Calculated elastic constant C12, longitudinal speed of sound and band gap for crystals that contain indium

Here we turn to 10 crystals that contain indium. Their elastic constant C12, longitudinal speed of sound and band gap, as calculated with PBE in the unnamed code, are listed in the table that follows.

| crystal | structure | C12 (GPa) | longitudinal speed of sound (km/s) | band gap (eV) |
|---|---|---|---|---|
| In2SbP | P3m1 | 33 | 3.812 | 0.0 |
| YIn3 | Cu3Au type | 39 | 3.509 | 0.0 |
| AlInPt5 | P4/mmm | 163 | 4.002 | 0.0 |
| Ga2InCuO4 | P-6m2 | 80 | 5.847 | 0.0 |
| GaInSb2 | P-4m2 | 17 | 3.628 | 0.0 |
| Al2InSbP2 | P3m1 | 38 | 5.260 | 0.4 |
| Sc3AlInN5 | R3m | 122 | 8.331 | 0.9 |
| In2O3 | R-3c | 133 | 5.738 | 1.0 |
| Sc3In2N5 | R-3m | 104 | 7.414 | 1.2 |
| ScAlIn2O6 | P-6m2 | 146 | 6.888 | 2.1 |

Although the longitudinal speed of sound of Ga2InCuO4, 5.847 km/s, is close to that of In2O3, 5.738 km/s, the band gap of the two is clearly different: 0.0 eV against 1.0 eV. On the whole, crystals with a higher longitudinal speed of sound also tend to have a larger band gap, although the trend is not without exceptions. The tendency does not hold for Ga2InCuO4 and Al2InSbP2. With a higher longitudinal speed of sound (5.847 km/s against 5.260 km/s), Ga2InCuO4 still has a smaller band gap (0.0 eV against 0.4 eV). If we separate out the 3 crystals that contain scandium, their mean band gap comes to 1.4 eV, compared with 0.2 eV for the others.